### Iodine-doped crystals and their calculated distance to the site's neighbours and maximum gap near the Fermi level

The table below gives distance to the site's neighbours and maximum gap near the Fermi level for 13 iodine-doped crystals. All values were obtained from PBEsol calculations carried out in GPAW.

| crystal | crystal structure | defect | mean distance to neighbours (Å) | max. gap near the Fermi level (eV) |
|---|---|---|---|---|
| Cd5Te4S | R3m | I-doped, cell of 30 atoms | 3.017 | 0.28 |
| Mn2SeS | R-3m | I-doped, cell of 28 atoms | 2.924 | 0.42 |
| MnSe | R-3m | I-doped, cell of 28 atoms | 2.944 | 0.48 |
| Cd4TeSeS2 | I-42m | I-doped, cell of 32 atoms | 2.978 | 0.52 |
| HfSeS | – | I-doped, sheet, cell of 36 atoms | 2.984 | 0.67 |
| BiSbTeSe2 | – | I-doped, sheet, cell of 20 atoms | 3.195 | 0.79 |
| K3BaSe2Cl | P4/mmm | I-doped, cell of 28 atoms | 3.381 | 1.04 |
| BaGa4Se7 | Pc | I-doped, cell of 24 atoms | 2.821 | 1.08 |
| Al4Te2SeS | – | I-doped, sheet, cell of 32 atoms | 2.892 | 1.09 |
| ZnSe | wurtzite | I-doped, cell of 36 atoms | 2.782 | 1.24 |
| GaSe | – | I-doped, sheet, cell of 36 atoms | 2.795 | 1.85 |
| CsRbCl2 | P4/mmm | I-doped, cell of 32 atoms | 3.550 | 4.17 |
| CsCl | CsCl type | I-doped, cell of 32 atoms | 3.670 | 4.83 |

For these crystals, knowing the distance to the site's neighbours says little about the maximum gap near the Fermi level. The values of the maximum gap near the Fermi level span a range between I-doped Cd5Te4S, at 0.28 eV, and I-doped CsCl, at 4.83 eV.